**Computed transverse speed of sound and density, crystals of space group Cmmm**

The table below lists the transverse speed of sound and density of 11 crystals of space group Cmmm, which we calculate with PBE in CP2K.

```
crystal,transverse speed of sound (km/s),density (g/cm³)
YTaO4,3.188,6.908
ReW,2.707,19.869
HfNbO4,3.510,7.542
SnSiO4,4.109,5.664
NbW,2.435,13.524
HfGeO4,3.765,7.776
TaCo2Mo,2.512,12.120
Hf2AlGa,2.410,10.090
TiSiO4,5.837,4.136
WSiGe,3.841,10.801
HfTiCo4Ge4,2.742,8.684
```

Of all crystals in the table, TiSiO4 has the highest transverse speed of sound (5.837 km/s) and Hf2AlGa the lowest (2.410 km/s). As a rule, where the density is higher, the transverse speed of sound is lower. Compare ReW with Hf2AlGa: ReW has the higher density, 19.869 g/cm³ against 10.090 g/cm³, while its transverse speed of sound of 2.707 km/s is higher than the 2.410 km/s of Hf2AlGa. We see the same break for WSiGe compared with YTaO4. The density of WSiGe is higher, at 10.801 g/cm³ against 6.908 g/cm³ for YTaO4, while its transverse speed of sound is higher, at 3.841 km/s against 3.188 km/s.